### Table of crystals of three elements with their density of states near the Fermi level, formation energy and Fermi velocity

I calculated the density of states near the Fermi level, formation energy and Fermi velocity for 9 crystals of three elements with PBE, using VASP 6.6.1, and put the results in the table below. The mean atomic mass doesn't come out of the calculations at all. It is fixed by the formula.

| crystal | DOS within 0.2 eV of the Fermi level (states/eV per atom) | formation energy (eV/atom) | mean atomic mass (u) | mean Fermi velocity (×10⁵ m/s) |
|---|---|---|---|---|
| Al2FeRu (P4/mmm) | 0.932 | -0.479 | 52.7 | 3.486 |
| Fe2CoCu (Pmmm) | 0.890 | 0.090 | 58.5 | 2.952 |
| ZnSnBi2 (R3m) | 0.178 | 0.069 | 150.5 | 5.646 |
| Ta2CuW (P4/mmm) | 0.887 | 0.045 | 152.3 | 3.063 |
| Mn2CoNi (P2/m) | 1.490 | 0.135 | 56.9 | 2.091 |
| GaAuTe2 (R-3m) | 0.527 | -0.125 | 130.5 | 8.256 |
| Ca2LiMg (Heusler) | 1.101 | -0.032 | 27.9 | 4.399 |
| MgIrP2 (R3m) | 0.495 | -0.194 | 69.6 | 5.030 |
| Ni2CuW (Heusler) | 0.901 | 0.118 | 91.2 | 2.409 |

There is a general tendency for the density of states near the Fermi level to be lower where the Fermi velocity is higher, with some exceptions. One exception is Ca2LiMg compared with Fe2CoCu: the Fermi velocity of Ca2LiMg is higher (4.399 ×10⁵ m/s against 2.952 ×10⁵ m/s), but its density of states near the Fermi level is higher, at 1.101 states/eV per atom against 0.890 states/eV per atom.